The entries of the following table give the interlayer binding energy and layer spacing of 8 sheets that contain sulfur, as computed with rev-vdW-DF2 in Quantum ESPRESSO.

| crystal | form | binding energy of the two layers (J/m²) | layer spacing (Å) |
|---|---|---|---|
| NiSO | turned 180°, O over O | 0.60 | 4.502 |
| TaS2 | turned 180°, S over Ta | 0.36 | 6.144 |
| MoSeS | parallel, S over Mo | 0.36 | 6.321 |
| WS2 | turned 180°, S over S | 0.24 | 6.790 |
| SnSeS | turned 180°, Se over S | 0.16 | 6.855 |
| In2SeS | parallel, S over a hollow | 0.25 | 8.270 |
| HfSeS | parallel, Se over S | 0.20 | 6.607 |
| SnTeS | parallel, Te over Sn | 0.32 | 6.370 |

The layer spacing ranges from 4.502 Å for NiSO to 8.270 Å for In2SeS. The layer spacing and the interlayer binding energy broadly move in opposite directions. Where the layer spacing is larger, the interlayer binding energy is usually lower.

The trend does not hold for every pair. For In2SeS the layer spacing is 8.270 Å, larger than the 6.607 Å of HfSeS, but the interlayer binding energy of In2SeS is 0.25 J/m², which is higher than the 0.20 J/m² found for HfSeS. Taking the 4 crystals that contain selenium as one group, their mean layer spacing comes to 7.013 Å, against 5.952 Å for all other crystals in the table.